Each row of the table is one of 14 sulfur vacancies in crystals that contain sulfur. The gap between filled and empty levels, outward shift of the neighbours and maximum shift of a host atom are given for each. The calculations used r2SCAN and were run in the unnamed code.

```
crystal,crystal structure,defect,gap between filled and empty levels (eV),mean outward shift of neighbours (Å),max. shift of a host atom (Å)
Zn5Se2S3,R3m,"S vacancy (site 3 of 3), cell of 29 atoms",1.73,-0.223,0.65
MgZn5S6,Cm,"S vacancy (site 4 of 6), cell of 35 atoms",2.60,-0.219,0.55
Sn4Pb2Se3S3,Pm,"S vacancy (site 1 of 3), cell of 23 atoms",0.53,-0.156,0.29
Hg5Te2S3,R3m,"S vacancy (site 2 of 3), cell of 29 atoms",0.00,-0.119,2.31
BeS,zinc blende,"S vacancy, cell of 53 atoms",2.39,-0.096,0.10
Mg2TeS,P3m1,"S vacancy, cell of 35 atoms",1.83,-0.093,0.49
Na2Cu4S3,C2/m,"S vacancy (site 3 of 3), cell of 35 atoms",0.55,-0.052,0.26
ZrSO,P4/nmm,"S vacancy, cell of 47 atoms",0.00,-0.046,0.11
KBiS2,R-3m,"S vacancy, cell of 27 atoms",1.34,-0.034,0.20
W2MoS6,–,"S vacancy (next to 2 Mo and 1 W), sheet, cell of 26 atoms",0.98,-0.018,0.07
La3SO3,R-3,"S vacancy, cell of 27 atoms",0.33,-0.012,0.03
Mg2SnS3,Immm,"S vacancy (site 1 of 2), cell of 29 atoms",0.66,0.034,0.40
Ga2TeS2,I4_1md,"S vacancy, cell of 39 atoms",1.85,0.043,1.05
GaCuSeS,Cc,"S vacancy, +0.75% biaxial strain in the (001) plane, cell of 31 atoms",0.89,0.119,0.68
```

Start with the extremes. The S vacancy in GaCuSeS has the largest outward shift of the neighbours in the table, at 0.119 Å. The S vacancy in Zn5Se2S3 has the smallest, at -0.223 Å. In this table, knowing the gap between filled and empty levels of a crystal tells you little about its outward shift of the neighbours. The two are not clearly linked.